This table contains calculated band gaps for 14 crystals of space group C2/m that contain silicon. Method: r2SCAN. Program: GPAW. Unlike the other quantities, the mean atomic mass requires no calculation beyond the formula.

```
crystal       mean atomic mass (u)  band gap (eV)
MgZnSiO4                     25.97          4.111
Si                           28.09          0.424
Zn2Si2GeO8                   29.81          2.840
Mg2Zn2SiSnO8                 32.44          2.613
HfSi3O8                      32.56          4.086
HfTi2SiO8                    35.86          2.215
Co3NiSi8                     38.35          0.000
HfSiGe2O8                    39.99          3.085
HfSi3S8                      43.27          0.622
NbWSi4                       64.85          0.000
Ru2W3Si10                    68.97          0.000
HfSi3Se8                     74.54          0.000
Hf2W3Si10                    79.29          0.000
NbW2Si4Ge2                   79.80          0.000
```

A larger band gap mostly goes with a lower mean atomic mass in this set. The tendency does not hold in every case. Compare HfSiGe2O8 and Si: the former has the larger band gap (3.085 eV against 0.424 eV), but its mean atomic mass is higher (39.99 u against 28.09 u). Among the 6 crystals that contain oxygen, the band gap averages 3.158 eV. The other crystals average 0.131 eV.